The outward shift of the neighbours and maximum shift of a host atom of 14 point defects in crystals that contain nitrogen are listed in the table below. All values were calculated at the PET-OMat-S level with UPET.

```
crystal     crystal structure                                                   defect  mean outward shift of neighbours (Å)  max. shift of a host atom (Å)
ScIn3N4                 Pm-3m                             Sc vacancy, cell of 31 atoms                                   0.2                           0.16
ScInN2                   Pmmn                             In vacancy, cell of 31 atoms                                   0.1                           0.12
GaN               zinc blende                             Ga vacancy, cell of 31 atoms                                   0.2                           0.21
GaInN2                   P3m1                      Ga-on-In antisite, cell of 36 atoms                                  −0.2                           0.16
GaInAsN                  P3m1                      Ga-on-As antisite, cell of 36 atoms                                   0.0                           0.09
B2PN                      R3m  P-on-B antisite (next to 3 N and 1 P), cell of 28 atoms                                   0.3                           0.38
AlIn2N3                    Cm               In vacancy (site 2 of 4), cell of 35 atoms                                   0.2                           0.30
Al2GaInN4                  Pm               Al vacancy (site 2 of 2), cell of 31 atoms                                   0.3                           0.37
YSc4N5                   C2/m               Sc vacancy (site 1 of 2), cell of 29 atoms                                   0.2                           0.22
ScAl5N6                    R3                N vacancy (site 2 of 4), cell of 23 atoms                                   0.0                           0.06
Si3N4                    P31c                N vacancy (site 2 of 4), cell of 27 atoms                                   0.0                           0.02
Hf3N2                    R-3m                              N vacancy, cell of 34 atoms                                   0.0                           0.06
ScAl2Ga3N6                 Cm      N vacancy (next to 2 Al and 2 Ga), cell of 35 atoms                                   0.0                           0.21
Al2B3N5                    Cm                N vacancy (site 5 of 5), cell of 29 atoms                                   0.4                           0.71
```

- A larger maximum shift of a host atom is generally accompanied by a larger outward shift of the neighbours, although the trend is not strict.
- This tendency does not hold for the Ga-on-In antisite in GaInN2 and the N vacancy in ScAl5N6. Although the Ga-on-In antisite in GaInN2 has the larger maximum shift of a host atom of the two (0.16 Å against 0.06 Å), its outward shift of the neighbours, −0.2 Å, is smaller than that of the N vacancy in ScAl5N6, 0.0 Å.
- Among the crystals considered, the N vacancy in Al2B3N5 has the largest maximum shift of a host atom, at 0.71 Å, while the smallest maximum shift of a host atom, 0.02 Å, is obtained for the N vacancy in Si3N4.